### Work function, surface energy and mean nearest-neighbour distance calculated for films that contain nickel

For 16 films that contain nickel, the work function, surface energy and mean nearest-neighbour distance are given in the following table. The values were obtained from calculations with PBEsol in the unnamed plane-wave code.

```
crystal	crystal structure	film	work function (eV)	surface energy (J/m²)	mean nearest-neighbour distance (Å)
Fe2CoNiB2(110)	Fmm2	5.3 Å	4.6	2.872	2.0329
Mn2CoNiP2(010)	P2_1/m	5.1 Å	4.7	2.321	2.2184
GaNi7P2(100)	I4/mmm	5.4 Å	4.7	1.968	2.2357
NiPdSiGe(010)	P2_1/m	6.9 Å	4.7	1.632	2.2935
NiPdSi(010)	Amm2	5.6 Å	4.9	1.765	2.3117
ScMnNi2P2(010)	Pmc2_1	20.6 Å	3.2	1.926	2.3195
Co3Ni2Ru(11-20)	P3m1	3.8 Å	4.5	2.909	2.3230
NiGe(001)	Pnma	8.6 Å	4.6	1.675	2.3314
Fe5Ni2(100)	C2/m	12.2 Å	4.7	2.702	2.4013
Fe5Ni4Pt(110)	P4/mmm	3.6 Å	4.8	2.592	2.4022
NiCu(10-10)	R-3m	5.7 Å	4.9	2.345	2.4089
CoNiRu(100)	P2_1/m	8.7 Å	4.8	3.084	2.4392
Ni3Pd(110)	Pmmm	8.3 Å	5.2	1.999	2.4401
NiCu2Pt(010)	Cm	7.9 Å	4.8	2.185	2.4697
Ti2InNi2(100)	P4_2/mnm	13.7 Å	3.9	2.174	2.4889
La2InNi2(100)	P4/mbm	11.3 Å	2.7	1.214	2.6767
```

The surface energy ranges from 1.214 J/m² for La2InNi2(100) to 3.084 J/m² for CoNiRu(100). If the surface energy and the work function of the crystals are compared, no clear pattern is found. For the 4 crystals that contain cobalt, the surface energy averages 2.796 J/m². The remaining crystals average 2.015 J/m².